Crystals that contain bromine: shear modulus and minimum optical phonon frequency

We run the unnamed code with PBEsol on 15 crystals that contain bromine and report their calculated shear modulus and minimum optical phonon frequency in the table.

\begin{tabular}{lrrr}
\hline
crystal & structure & shear modulus (GPa) & min. optical phonon at Γ (cm⁻¹) \\
\hline
Ag5BrCl4 & I4/mmm & 8.38 & 18.3 \\
CsRbPb2Br6 & Pmn2\_1 & 7.27 & 18.7 \\
Cs4Br3Cl & Im-3m & 9.74 & 19.7 \\
CuAgBr2 & P3m1 & 6.91 & 23.4 \\
CaBr2 & Pnnm & 10.38 & 36.2 \\
Cs2SeBr6 & Fm-3m & 6.66 & 37.9 \\
RbPb2AsBr2 & P-6m2 & 13.40 & 39.6 \\
Na5BrCl4 & I4/mmm & 14.44 & 42.5 \\
RbSn2AsBr2 & P-6m2 & 12.91 & 43.4 \\
Mg2BrCl3 & P-6m2 & 9.10 & 45.1 \\
Na6CdBr8 & Fm-3m & 10.25 & 50.3 \\
RbGe2AsBr2 & P-6m2 & 16.60 & 52.0 \\
InSb2BrO4 & P4/mmm & 41.32 & 56.7 \\
Na3BrCl2 & P-6m2 & 10.80 & 62.1 \\
Li5BrCl4 & I4/mmm & 22.20 & 64.1 \\
\hline
\end{tabular}

Crystals with a higher shear modulus mostly have a higher minimum optical phonon frequency as well. An exception is RbPb2AsBr2, whose shear modulus of 13.40 GPa is higher than that of Na6CdBr8 (10.25 GPa), while its minimum optical phonon frequency, 39.6 cm⁻¹, is lower than that of Na6CdBr8, 50.3 cm⁻¹. The mean minimum optical phonon frequency reaches 25.4 cm⁻¹ among the 3 crystals that contain caesium and 44.5 cm⁻¹ among the rest.